Effective electron mass, density and mean nearest-neighbour distance across crystals of three elements

Here we report the effective electron mass, density and mean nearest-neighbour distance for 9 crystals of three elements, all calculated with PBE using GPAW 26.7.0.

| crystal | electron mass (mₑ) | density (g/cm³) | mean nearest-neighbour distance (Å) |
|---|---|---|---|
| SnSiO4 (F-43m) | 0.5 | 2.550 | 1.68 |
| HfGeO4 (Pnc2) | 0.5 | 7.948 | 1.90 |
| Ge4SnTe5 (Cm) | 0.2 | 5.988 | 2.87 |
| Li6AsP (P-6m2) | 0.3 | 1.973 | 2.51 |
| Zn3Te2Se (P3m1) | 0.1 | 5.372 | 2.57 |
| Na6PbO5 (I4mm) | 0.3 | 4.112 | 2.26 |
| Na3ClO (Pm-3m) | 0.4 | 2.138 | 2.46 |
| Si2PbC3 (Imm2) | 0.3 | 6.503 | 1.95 |
| Li2PdO2 (Immm) | 0.9 | 4.659 | 1.99 |

The effective electron mass ranges from 0.1 mₑ for Zn3Te2Se to 0.9 mₑ for Li2PdO2. A larger effective electron mass generally goes with a smaller mean nearest-neighbour distance in this table. Na3ClO and Si2PbC3 run against this tendency: Na3ClO has the larger effective electron mass (0.4 mₑ against 0.3 mₑ), yet its mean nearest-neighbour distance is larger (2.46 Å against 1.95 Å). As a rule, PBE slightly overestimates volumes, so the densities it gives are slightly too low.